Maximum gap near the Fermi level, maximum atomic spin moment and outward shift of the neighbours of point defects in crystals that contain lithium

Each row of the table belongs to one of 7 point defects in crystals that contain lithium and shows its maximum gap near the Fermi level, maximum atomic spin moment and outward shift of the neighbours, as the unnamed code calculates them with PBE.

\begin{tabular}{lrrrrr}
\hline
crystal & crystal structure & defect & max. gap near the Fermi level (eV) & max. spin moment of an atom (μB) & mean outward shift of neighbours (Å) \\
\hline
Li4Nb3Mn3Te2O16 & Cm & Li vacancy (site 1 of 4), cell of 27 atoms & 0.2 & 3.94 & 0.15 \\
LiCrSi2O6 & C2/c & Si-on-Cr antisite, cell of 40 atoms & 1.5 & 2.80 & -0.18 \\
Li2MgMn3O8 & R-3m & Li vacancy, cell of 27 atoms & 0.8 & 2.43 & 0.05 \\
NaLiCr2O4 & P-1 & Cr vacancy, cell of 31 atoms & 0.8 & 2.29 & 0.16 \\
LiCoF4 & P2\_1/c & Co vacancy, cell of 35 atoms & 0.3 & 1.86 & 0.24 \\
Li2TiF6 & P4\_2/mnm & F vacancy (site 2 of 2), cell of 35 atoms & 4.6 & 0.31 & 0.30 \\
LiHO & – & Li vacancy, sheet, cell of 23 atoms & 3.8 & 0.08 & 0.18 \\
\hline
\end{tabular}

The smallest outward shift of the neighbours belongs to the Si-on-Cr antisite in LiCrSi2O6 (-0.18 Å), the largest outward shift of the neighbours to the F vacancy in Li2TiF6 (0.30 Å). As a rule, the maximum atomic spin moment is smaller where the outward shift of the neighbours is larger. The Li vacancy in Li4Nb3Mn3Te2O16 runs against this tendency: its outward shift of the neighbours is larger than that of the Si-on-Cr antisite in LiCrSi2O6 (0.15 Å against -0.18 Å), yet its maximum atomic spin moment is larger (3.94 μB against 2.80 μB).